The table below lists the density and lattice parameter b of 15 crystals of space group P2 that contain oxygen, as calculated with PET-OMat-S in UPET.

```
crystal    density (g/cm³)  b (Å)
TiVO4                2.251  5.749
HfSiGeO6             3.772  6.138
SnSiO4               3.952  5.352
SiGePbO6             4.150  6.054
Na6VWO8              4.251  6.559
HfTi2VO8             5.098  5.453
HfNbV2O8             5.390  5.522
HfNbVMoO8            5.641  5.601
SiGe3O8              5.680  5.333
VSn3O8               6.259  5.747
Ge3SnO8              6.281  5.513
ZrHf2MoO8            6.593  5.672
GeSn3O8              6.618  5.726
MgCuW2O8             7.064  5.804
MgCdW2O8             7.066  5.885
```

The largest lattice parameter b in the table belongs to Na6VWO8 (6.559 Å), the smallest to SiGe3O8 (5.333 Å). The density does not appear to follow the lattice parameter b in any systematic way for the crystals listed here. For the subset of 3 crystals that contain tungsten, the average lattice parameter b amounts to 6.083 Å, whereas the other crystals give an average of 5.655 Å. With almost equal lattice parameter b, namely 5.749 Å for TiVO4 and 5.726 Å for GeSn3O8, the two crystals nevertheless show a clear difference in density: 2.251 g/cm³ and 6.618 g/cm³.